Calculations with r2SCAN, performed in VASP 6.6.1, provide the band gap, effective hole mass and maximum atomic spin moment of the 6 crystals of three elements tabulated below. The geometries were not optimized with the present method. They had been relaxed with PBEsol in advance.

```
crystal   structure  band gap (eV)  hole mass (mₑ)  max. spin moment of an atom (μB)
MnCdTe2        P3m1           0.99            0.27                              4.41
GdLuO3         P3m1           4.50            0.91                              6.75
GdScO3         P3m1           3.95            0.97                              6.74
Na2ReCl6      Fm-3m           1.51            1.56                              2.47
K2ReCl6       Fm-3m           1.63            1.82                              2.47
Cs2ReCl6      Fm-3m           1.81            2.67                              2.46
```

The crystals Cs2ReCl6 and MnCdTe2 mark the two ends of the range in effective hole mass, with 2.67 mₑ and 0.27 mₑ, respectively. The effective hole mass and the maximum atomic spin moment show a broad tendency to run in opposite directions. Crystals with a larger effective hole mass mostly have a smaller maximum atomic spin moment. Against this tendency, GdLuO3 has a larger effective hole mass than MnCdTe2 (0.91 mₑ and 0.27 mₑ) but a larger maximum atomic spin moment (6.75 μB and 4.41 μB). The 3 crystals that contain rhenium have a mean effective hole mass of 2.02 mₑ, compared with 0.72 mₑ for the remaining ones.